## Table of formation energy, shear modulus and minimum optical phonon frequency for crystals that contain palladium

What follows are calculated formation energy, shear modulus and minimum optical phonon frequency for 10 crystals that contain palladium. I did the calculations in SevenNet 0.13.0 at the SevenNet-0 level. The column with the mean atomic mass is taken from the formula, not from the calculations.

```
crystal,structure,formation energy (eV/atom),mean atomic mass (u),shear modulus (GPa),min. optical phonon at Γ (cm⁻¹)
Co3PdSi8,Cmmm,-0.42,42.3,10.9,-32.0
PdPtTe2,P-3m1,-0.35,139.2,8.4,-30.6
Pd4Si3Ge,P2_1/m,-0.53,72.8,26.3,55.5
Ni7Pd,Pmmm,0.04,64.7,69.5,68.1
HfCo2PdSi4,Pm,-0.50,64.4,43.8,77.3
Ni2PdPt,Pmm2,-0.04,104.7,47.6,79.5
CoPdSi2,P2_1,-0.51,55.4,40.9,93.2
Co3PdSi2Ge2,Pm,-0.42,60.6,45.5,93.5
Al2PdRu,P4/mmm,-0.89,65.4,49.5,94.4
Co2NiPd,Pmmm,0.10,70.7,65.4,96.7
```

Of all the crystals here, Co2NiPd has the highest minimum optical phonon frequency, 96.7 cm⁻¹, and Co3PdSi8 the lowest minimum optical phonon frequency, -32.0 cm⁻¹. As far as I can see, shear modulus and minimum optical phonon frequency tend to rise together here. Ni7Pd and Co3PdSi2Ge2 don't fit the trend. Although Ni7Pd has the higher shear modulus (69.5 GPa versus 45.5 GPa), its minimum optical phonon frequency is lower: 68.1 cm⁻¹ against 93.5 cm⁻¹.

A quick word on the phonon frequencies in the table: where a value is negative, it stands for an imaginary frequency, and that tells us the structure isn't stable as it stands.